Films with (110) faces: calculated minimum direct gap and ionisation energy

The minimum direct gap and ionisation energy of 7 films with (110) faces were calculated with PBEsol+D3(BJ), using GPAW 26.7.0, and are collected in the table. Before these calculations, all structures were relaxed with PBE.

```
crystal,crystal structure,film,minimum direct gap (eV),ionisation energy (eV)
BaSrCl4(110),–,"10 Å, Sr at the surface",4.53,6.400
ZnBeSe2(110),I-42d,7.8 Å,2.66,5.938
SiS2(110),I-42d,10.0 Å,2.45,6.752
GaP(110),zinc blende,11.7 Å,1.79,5.322
ZnSe(110),zinc blende,10.1 Å,1.69,5.729
GaAgSe2(110),I-42d,8.6 Å,1.31,5.705
InCuSe2(110),I-42d,4.2 Å,1.16,5.329
```

With 4.53 eV, BaSrCl4(110) shows the largest minimum direct gap of the crystals listed, whereas InCuSe2(110) shows the smallest minimum direct gap, 1.16 eV. The data show a tendency for the ionisation energy to be higher in crystals whose minimum direct gap is larger. GaP(110) and GaAgSe2(110) depart from this tendency. GaP(110) has the larger minimum direct gap (1.79 eV against 1.31 eV), yet its ionisation energy (5.322 eV) is lower than that of GaAgSe2(110) (5.705 eV).